# Crystals that contain beryllium: mean nearest-neighbour distance and density

Listed below are the mean nearest-neighbour distance and density of 12 crystals that contain beryllium, as calculated in the chgnet package with CHGNet 0.3.0. Whereas the other quantities were calculated, the mean atomic mass is fixed by the chemical formula.

```
crystal	mean nearest-neighbour distance (Å)	density (g/cm³)	mean atomic mass (u)
BeTe (zinc blende)	2.4454	5.038	68.31
BeSe (zinc blende)	2.2388	4.228	43.99
Be5Au (F-43m)	2.2839	6.953	40.34
BeNi (CsCl type)	2.2536	6.380	33.85
BeTeO4 (I-4)	1.6746	3.668	33.43
ZnBeO2 (I-42d)	1.7572	4.751	26.60
Be3CdO4 (Pm)	1.6708	4.333	25.43
Be5Pd (F-43m)	2.2436	4.637	25.25
TiVBe4 (F-43m)	2.3361	3.606	22.48
MgBe2P2 (P-3m1)	2.3021	2.404	20.86
BeS (zinc blende)	2.1133	2.347	20.54
Na2Be2O3 (P2_1/c)	1.8102	2.884	16.00
```

There is no evident relation in this table between the mean nearest-neighbour distance of a crystal and its mean atomic mass. As one element is replaced by its heavier group neighbours (BeS 2.1133 Å, BeSe 2.2388 Å, BeTe 2.4454 Å), the mean nearest-neighbour distance grows steadily. The mean nearest-neighbour distance ranges from 1.6708 Å for Be3CdO4 to 2.4454 Å for BeTe.